# Calculated effective electron mass and minimum direct gap for crystals that contain oxygen

We use GPAW 26.7.0 with RPBE to calculate the effective electron mass and minimum direct gap of 8 crystals that contain oxygen. The table shows the results. Before these calculations, we relax the crystal structures with PBEsol. We do not calculate the mean atomic mass. We take it from the formula of each crystal.

| crystal | structure | mean atomic mass (u) | electron mass (mₑ) | minimum direct gap (eV) |
|---|---|---|---|---|
| Na3AgH4O4 | Cm | 20.4 | 0.4 | 1.533 |
| ZrGeO4 | Pc | 38.0 | 1.0 | 3.681 |
| Sr2VGaO6 | Fm-3m | 39.2 | 1.6 | 1.569 |
| LuYSi2O7 | C2 | 39.3 | 0.5 | 5.172 |
| Nb2PbO6 | R3 | 54.3 | 4.2 | 2.788 |
| ZrHf2SnO8 | Pmm2 | 57.9 | 0.5 | 3.052 |
| LuGaO3 | Imm2 | 58.5 | 0.3 | 3.402 |
| Cs3Rb5O4 | R3m | 74.2 | 0.4 | 0.747 |

LuYSi2O7 has the largest minimum direct gap in the table (5.172 eV), and Cs3Rb5O4 has the smallest minimum direct gap (0.747 eV). For this set of crystals, knowing the effective electron mass tells us little about the minimum direct gap.